Formation energy and lattice parameter a computed for crystals of the NiAs type

For 8 crystals of the NiAs type, formation energy and lattice parameter a were calculated with SevenNet-0 using SevenNet 0.13.0 and are tabulated below. The formula alone gives the mean atomic mass. It is not a calculated result.

```
crystal  formation energy (eV/atom)   a (Å)  mean atomic mass (u)
PtSb                          −0.47  4.2337                158.42
MoAs                          −0.24  3.3759                 85.44
WN                            −0.26  2.8577                 98.92
MnSb                          −0.03  4.0885                 88.35
IrSn                          −0.24  4.0513                155.47
FePd                          −0.06  2.7496                 81.13
PdSb                          −0.45  4.1647                114.09
AlCo                          −0.31  2.7641                 42.96
```

- A higher mean atomic mass tends to go with a larger lattice parameter a, with some exceptions.
- Compared with MoAs, WN has the higher mean atomic mass (98.92 u against 85.44 u), yet its lattice parameter a of 2.8577 Å is smaller than the 3.3759 Å of MoAs.
- The lattice parameter a ranges from 2.7496 Å for FePd to 4.2337 Å for PtSb.
- The 3 crystals that contain antimony have a mean lattice parameter a of 4.1623 Å, the others one of 3.1597 Å.